Table of defect formation energy, maximum gap near the Fermi level and maximum shift of a host atom, nitrogen interstitials in crystals that contain nitrogen

This table holds defect formation energy, maximum gap near the Fermi level and maximum shift of a host atom for 6 nitrogen interstitials in crystals that contain nitrogen, all calculated in VASP at the PBEsol level.

```
crystal,crystal structure,defect,defect formation energy (eV),max. gap near the Fermi level (eV),max. shift of a host atom (Å)
Y3Al2InN6,P31m,"N interstitial, cell of 37 atoms",1.324,0.6,0.933
YAl4GaN6,Cm,"N interstitial, cell of 37 atoms",3.041,1.0,0.631
SiGeSnN4,Pm,"N interstitial, cell of 29 atoms",2.546,1.0,1.714
MgGeN2,R3m,"N interstitial, cell of 29 atoms",2.740,0.3,0.548
NaH2N,Fddd,"N interstitial, cell of 33 atoms",1.498,1.1,0.980
Ca6MnN5,P6_3/mcm,"N interstitial, cell of 25 atoms",-0.481,0.5,0.337
```

The N interstitial in NaH2N has the largest maximum gap near the Fermi level, 1.1 eV. The N interstitial in MgGeN2 has the smallest, 0.3 eV. The table shows a tendency for maximum gap near the Fermi level to follow maximum shift of a host atom. Crystals with a larger maximum shift of a host atom mostly have a larger maximum gap near the Fermi level. The N interstitial in Y3Al2InN6 and the N interstitial in YAl4GaN6 break the pattern. Maximum shift of a host atom: 0.933 Å for the N interstitial in Y3Al2InN6, 0.631 Å for the N interstitial in YAl4GaN6. Maximum gap near the Fermi level: 0.6 eV for the N interstitial in Y3Al2InN6, 1.0 eV for the N interstitial in YAl4GaN6, so the maximum gap near the Fermi level of the N interstitial in Y3Al2InN6 is smaller. The defect energies are for neutral defects, with atoms exchanged with the pure elements.